This table gives calculated values of the maximum shift of a host atom and defect formation energy for 6 point defects in crystals that contain nickel. The calculations used PET-OMat-S and were carried out in UPET.

| crystal | crystal structure | defect | max. shift of a host atom (Å) | defect formation energy (eV) |
|---|---|---|---|---|
| Al4CoNiRu2 | R-3m | Al-on-Co antisite, cell of 32 atoms | 0.11 | 1.357 |
| CoNiSi | half-Heusler | Si-on-Co antisite, cell of 24 atoms | 0.09 | −1.363 |
| FeNiB2 | Amm2 | B vacancy (site 2 of 2), cell of 23 atoms | 0.06 | 0.779 |
| Fe3Ni2 | C2/m | Ni vacancy, cell of 29 atoms | 0.06 | 1.808 |
| Ni3Pb2S2 | R-3m | Pb vacancy (8-fold site), cell of 27 atoms | 0.05 | 1.247 |
| Co3NiSi8 | Cmmm | Ni-on-Co antisite (site 1 of 2), cell of 24 atoms | 0.03 | 0.147 |

The maximum shift of a host atom ranges from 0.03 Å for the Ni-on-Co antisite in Co3NiSi8 to 0.11 Å for the Al-on-Co antisite in Al4CoNiRu2. The values given here reveal no systematic dependence of the defect formation energy on the maximum shift of a host atom. The defects are neutral, and their energies correspond to the exchange of atoms with the elements in their pure form.